## Computed formation energy and volume per atom for crystals that contain hafnium

Below are 10 crystals that contain hafnium. Their formation energy and volume per atom were calculated with PBEsol. The program was VASP. Unlike the other values, the mean atomic mass is fixed by the formula.

| crystal | structure | formation energy (eV/atom) | mean atomic mass (u) | volume per atom (Å³) |
|---|---|---|---|---|
| ZrHfSe4 | R-3m | -1.060 | 97.60 | 21.058 |
| Zr2Hf3N5 | R-3m | -1.983 | 78.80 | 11.521 |
| Sc2Hf2CuAg3 | I4mm | -0.113 | 104.26 | 18.469 |
| ScHfB2 | Pmc2_1 | -0.640 | 61.27 | 12.788 |
| Hf5S4 | I4/m | -1.239 | 113.41 | 18.957 |
| HfZn2SnO6 | P2_1/c | -2.139 | 52.40 | 11.106 |
| HfCo2Ge | P4/mmm | -0.352 | 92.25 | 13.418 |
| BaHf2SnO6 | P4/mmm | -3.006 | 70.90 | 14.040 |
| CaHfHg3Pd7 | Pm | -0.383 | 130.44 | 18.373 |
| Hf2BO | R-3m | -1.677 | 95.95 | 12.600 |

No crystal in the table has a volume per atom above that of ZrHfSe4, which is 21.058 Å³. No crystal has one below that of HfZn2SnO6, which is 11.106 Å³. As a rule, a higher mean atomic mass goes with a larger volume per atom in this table. Not every pair follows the trend. For CaHfHg3Pd7, the mean atomic mass is 130.44 u and the volume per atom is 18.373 Å³. For ZrHfSe4, they are 97.60 u and 21.058 Å³. So CaHfHg3Pd7 has the higher mean atomic mass but the smaller volume per atom. Hf2BO and BaHf2SnO6 also depart from the tendency: Hf2BO has the higher mean atomic mass (95.95 u against 70.90 u), yet its volume per atom is smaller (12.600 Å³ against 14.040 Å³). A similar mean atomic mass does not mean a similar volume per atom. ZrHfSe4 and Hf2BO show this. Their mean atomic masses are 97.60 u and 95.95 u, their volumes per atom 21.058 Å³ and 12.600 Å³. Split the table into two groups. The 3 crystals that contain oxygen have a mean volume per atom of 12.582 Å³. The rest have a mean of 16.369 Å³. Not every crystal here has been made. These calculations cannot tell which ones can be. Some are known only from calculations.